Calculated formation energy, bulk modulus, Young's modulus and Debye temperature of crystals that contain yttrium

We calculated the formation energy, bulk modulus, Young's modulus and Debye temperature of 18 crystals that contain yttrium. The method was MACE-MPA-0. The calculations ran in MACE 0.3.16.

```
crystal,formation energy (eV/atom),bulk modulus (GPa),Young's modulus (GPa),elastic Debye temperature (K)
YGaN2 (P4/mmm),-0.68,157.87,221,537.40
YTaGe2 (Pmc2_1),-0.41,130.52,162,328.24
YTlGe (Cmcm),-0.37,55.98,48,169.16
YAlGaInO6 (R3),-2.59,142.49,193,531.25
LuYO3 (C2/m),-3.70,153.18,137,360.39
KYHf2O6 (Fm-3m),-3.21,163.85,223,489.50
YAl3P2N2 (Cm),-0.96,91.02,95,434.73
Y3SbP2 (Immm),-1.43,77.62,125,359.33
YScInN3 (P2/m),-1.09,165.55,249,565.30
LaYTe3 (P3m1),-1.39,39.78,28,136.71
Y2O3 (Ia-3),-3.71,136.67,163,479.13
YAl2GaN4 (Cm),-1.08,149.36,149,510.80
Y2Sc2AlInN6 (P2/m),-1.25,181.25,270,632.62
Y2Sc2InN5 (P1),-1.38,172.97,288,633.85
Y4SbClO4 (P2/m),-2.97,72.71,90,325.28
Y4InN5 (R-3m),-1.34,154.80,243,539.34
LuYSi2O7 (C2),-3.43,141.70,166,504.54
Y2ScAlO6 (P-6m2),-3.52,149.71,172,545.64
```

No crystal in the table has a Debye temperature above that of Y2Sc2InN5, which is 633.85 K. No crystal has one below that of LaYTe3, which is 136.71 K. Crystals with a higher Debye temperature mostly have a higher Young's modulus as well. Compare YAl3P2N2 with YTaGe2. YAl3P2N2 has a Debye temperature of 434.73 K, YTaGe2 one of 328.24 K. Still, YAl3P2N2 has a lower Young's modulus, with 95 GPa against 162 GPa. Y2ScAlO6 and KYHf2O6 also depart from the tendency: Y2ScAlO6 has the higher Debye temperature (545.64 K against 489.50 K), yet its Young's modulus is lower (172 GPa against 223 GPa). Averaged over the 4 crystals that contain scandium, the Debye temperature is 594.35 K. Averaged over the others, it is 407.56 K.